Crystals that contain gallium and their calculated minimum direct gap and volume per atom

For 8 crystals that contain gallium, the minimum direct gap and volume per atom given below were obtained from PBE+D4 calculations performed with VASP 6.6.1.

```
crystal   structure  minimum direct gap (eV)  volume per atom (Å³)
GaAl3N4       P-4m2                      3.4                10.654
GaAlN2       Pmc2_1                      3.1                10.885
AlGa2N3        P3m1                      2.3                11.072
GaP        wurtzite                      1.4                20.021
GaS        P6_3/mmc                      1.7                21.190
GaAs       wurtzite                      0.5                22.710
AlGa2As3       P3m1                      0.8                22.758
AlGa2As3       Imm2                      1.0                22.762
```

The minimum direct gap ranges from 0.5 eV for GaAs to 3.4 eV for GaAl3N4. The data indicate an inverse tendency: where the volume per atom is larger, the minimum direct gap is mostly smaller. An exception is AlGa2As3 (Imm2): its volume per atom (22.762 Å³) is larger than that of GaAs (22.710 Å³), yet its minimum direct gap (1.0 eV) is larger than that of GaAs (0.5 eV). The 3 crystals that contain nitrogen have a mean minimum direct gap of 2.9 eV, compared with 1.1 eV for the remainder.